## Point defects in crystals that contain indium and their calculated distance to the site's neighbours, change in volume per atom and maximum gap near the Fermi level

The following table summarizes the distance to the site's neighbours, change in volume per atom and maximum gap near the Fermi level of 15 point defects in crystals that contain indium, as calculated with the unnamed plane-wave code at the r2SCAN+rVV10 level.

| crystal | crystal structure | defect | mean distance to neighbours (Å) | change in volume (%) | max. gap near the Fermi level (eV) |
|---|---|---|---|---|---|
| In4CuAg3Te8 | P-4 | Bi-doped, cell of 32 atoms | 2.80 | 0.221 | 0.280 |
| Al2Ga3InSb6 | P31m | Cd-doped, cell of 36 atoms | 2.77 | 0.760 | 0.296 |
| Al2InSbAs2 | P3m1 | 11.1% Se | 2.65 | -0.811 | 0.360 |
| Ga2In2Se3S | P3m1 | Si-doped, +1% biaxial strain in the (0001) plane, cell of 32 atoms | 2.44 | -0.382 | 0.514 |
| InO | I4/mmm | 25% Pb | 2.30 | 9.408 | 0.282 |
| Sc2InN3 | P-3m1 | O-doped, cell of 24 atoms | 2.29 | -0.246 | 1.468 |
| AlInB2P4 | Amm2 | Si-doped, cell of 32 atoms | 2.27 | -0.787 | 0.391 |
| AlGa2In3N6 | P3m1 | Cd-doped, cell of 36 atoms | 2.23 | 1.879 | 0.548 |
| GaInN2 | P-4m2 | Sn-doped, −0.5% biaxial strain in the (001) plane, cell of 32 atoms | 2.08 | 0.334 | 0.547 |
| Al2In3N5 | R3m | Sn-doped, cell of 40 atoms | 2.07 | 0.358 | 0.481 |
| Ga3InN4 | P6_3mc | Zn-doped, cell of 32 atoms | 2.01 | 0.261 | 1.356 |
| GaInO3 | P6_3/mmc | Ni-doped, cell of 40 atoms | 1.91 | -0.379 | 0.701 |
| AlIn3N4 | P-43m | Ge-doped, cell of 32 atoms | 1.90 | 0.861 | 0.662 |
| In2O3 | R-3c | Si-doped, cell of 30 atoms | 1.86 | -2.672 | 1.592 |
| InCuO2 | R-3m | Si-doped, cell of 28 atoms | 1.83 | -4.038 | 0.533 |

Of all entries, Si-doped In2O3 shows the largest maximum gap near the Fermi level (1.592 eV) and Bi-doped In4CuAg3Te8 the smallest (0.280 eV). A larger distance to the site's neighbours is generally accompanied by a smaller maximum gap near the Fermi level, although the trend is not strict. This tendency does not hold for O-doped Sc2InN3 and Si-doped InCuO2. Although O-doped Sc2InN3 has the larger distance to the site's neighbours of the two (2.29 Å against 1.83 Å), its maximum gap near the Fermi level, 1.468 eV, is larger than that of Si-doped InCuO2, 0.533 eV. The distance to the site's neighbours of O-doped Sc2InN3 and Si-doped AlInB2P4 is almost the same (2.29 Å and 2.27 Å), but their maximum gap near the Fermi level differs clearly (1.468 eV and 0.391 eV).